**Data on band gap and mean nearest-neighbour distance for sheets that contain bismuth**

Listed below are 6 sheets that contain bismuth with their band gap and mean nearest-neighbour distance, as obtained from PBE+D3(BJ) calculations in Quantum ESPRESSO.

```
crystal                            form  band gap (eV)  mean nearest-neighbour distance (Å)
BiSb3Te6                       2 layers            0.4                                 3.02
Bi2Te3    parallel, Te over a deeper Te            0.6                                 3.10
Bi2TeSe2                       2 layers            0.7                                 2.94
BiSbSe3                    single layer            0.7                                 2.86
BiClO                          3 layers            2.6                                 2.58
LiBiCl4                        2 layers            2.9                                 2.63
```

A larger band gap mostly goes with a smaller mean nearest-neighbour distance in this set. Against the trend, Bi2Te3, although its band gap (0.6 eV) is larger than that of BiSb3Te6 (0.4 eV), has a mean nearest-neighbour distance of 3.10 Å, which is larger than the 3.02 Å of BiSb3Te6. The band gap is largest for LiBiCl4 (2.9 eV) and smallest for BiSb3Te6 (0.4 eV).